The effective hole mass and minimum direct gap of crystals that contain silver, as calculated

The table below gives the effective hole mass and minimum direct gap of 12 crystals that contain silver, as calculated with PBEsol in Quantum ESPRESSO 7.5. The mean atomic mass is listed for reference. It follows from the formula and is not a result of the calculations.

```
crystal              mean atomic mass (u)  hole mass (mₑ)  minimum direct gap (eV)
VAgSeO5 (Pbcm)                         40           3.202                      0.4
BaMgAg2P2O8 (P-3m1)                    41           1.559                      2.9
AgPN2 (I-42d)                          42           1.302                      2.7
CsAgCl2 (Cmcm)                         78           1.271                      2.6
Li5AgSO2 (P4/mmm)                      23           1.127                      2.6
Li2AgPSe4 (I-42m)                      59           0.961                      1.5
YAgS2 (P3m1)                           65           0.558                      2.1
Cu3AgO2 (R-3m)                         55           0.459                      0.8
Mg2GaAgSe4 (I-42m)                     68           0.408                      1.3
Cu2AgI3 (I-4m2)                       103           0.361                      1.0
LiIn2AgTe4 (I-4)                      107           0.229                      0.8
SrAg2Te2 (P-3m1)                      112           0.185                      0.8
```

Where the mean atomic mass is higher, the effective hole mass is mostly smaller. This does not hold for CsAgCl2 and Cu3AgO2. The mean atomic mass of CsAgCl2 is higher (78 u against 55 u), but its effective hole mass is larger, at 1.271 mₑ against 0.459 mₑ. The largest effective hole mass in the table is found for VAgSeO5 (3.202 mₑ), and the smallest for SrAg2Te2 (0.185 mₑ).